For 9 crystals of two elements I calculated the volume per atom, effective electron mass and minimum direct gap with PBE+D3, running the calculations in GPAW 26.7.0. The results are in the table that follows.

```
crystal               volume per atom (Å³)  electron mass (mₑ)  minimum direct gap (eV)
K2Te (antifluorite)                 45.143               0.302                      2.3
AuI (P4_2/ncm)                      32.343               0.529                      1.6
AuBr (P4_2/ncm)                     27.557               0.686                      1.5
Li2Te (antifluorite)                21.931               0.350                      3.3
GaP (wurtzite)                      20.928               0.180                      1.3
Li2S (antifluorite)                 14.856               0.396                      4.4
ZnF2 (rutile)                       11.940               0.430                      3.5
Li2O (antifluorite)                  8.103               0.515                      5.4
BN (zinc blende)                     5.904               0.386                      8.8
```

As far as this table goes, the minimum direct gap does not follow the effective electron mass in any recognisable way. I find the largest effective electron mass for AuBr, 0.686 mₑ, and the smallest for GaP, 0.180 mₑ.